Comparing effective hole mass, formation energy, effective electron mass and band gap in crystals of space group Imm2

Here we look at 20 crystals of space group Imm2. For each one, the table gives the effective hole mass, formation energy, effective electron mass and band gap, calculated with PBEsol using VASP.

| crystal | hole mass (mₑ) | formation energy (eV/atom) | electron mass (mₑ) | band gap (eV) |
|---|---|---|---|---|
| MgSc2HfO6 | 1.3 | -3.31 | 0.789 | 3.014 |
| CaHfAl2O6 | 1.1 | -3.25 | 1.091 | 4.145 |
| ZrHfPb2O6 | 0.6 | -2.61 | 0.333 | 2.592 |
| TiSiGeSnO8 | 1.5 | -2.31 | 1.415 | 1.815 |
| Mg2Zn2SiGeO8 | 1.2 | -2.24 | 0.300 | 2.434 |
| KYPdO3 | 2.0 | -1.97 | 0.471 | 0.782 |
| Nb2Sn2Pb4O13 | 1.2 | -1.95 | 0.347 | 1.408 |
| Zn6CdO7 | 0.2 | -1.41 | 0.076 | 0.339 |
| CsRbSnIBr5 | 0.9 | -1.33 | 0.285 | 0.764 |
| CsRbTl2BrCl5 | 0.6 | -1.31 | 0.253 | 0.641 |
| Zn3SnO4 | 0.8 | -1.24 | 0.487 | 1.542 |
| MgZn4S3O2 | 0.5 | -1.19 | 0.171 | 0.775 |
| Cs5RbO6 | 1.7 | -1.12 | 0.574 | 1.717 |
| CsRbO2 | 1.8 | -1.10 | 0.591 | 1.752 |
| Sc2AlGaInN5 | 0.5 | -1.04 | 0.445 | 1.378 |
| Zr3Sn3N8 | 0.7 | -0.74 | 0.234 | 1.005 |
| Cd3Te2S | 0.1 | -0.44 | 0.063 | 0.485 |
| B3P2N | 0.3 | -0.43 | 0.381 | 0.554 |
| Al5Sb4P | 0.3 | -0.17 | 0.407 | 0.653 |
| Al4GaSb5 | 0.1 | -0.11 | 0.158 | 0.905 |

If we pick out the 12 crystals that contain oxygen, their mean effective hole mass comes to 1.2 mₑ. The others have a mean effective hole mass of 0.4 mₑ. As a rule, crystals with a larger effective hole mass also have a larger effective electron mass, though the rule does not hold in every case. We can see an exception when we compare CsRbSnIBr5 with Sc2AlGaInN5. CsRbSnIBr5 has the larger effective hole mass (0.9 mₑ against 0.5 mₑ), and yet its effective electron mass of 0.285 mₑ is smaller than the 0.445 mₑ of Sc2AlGaInN5.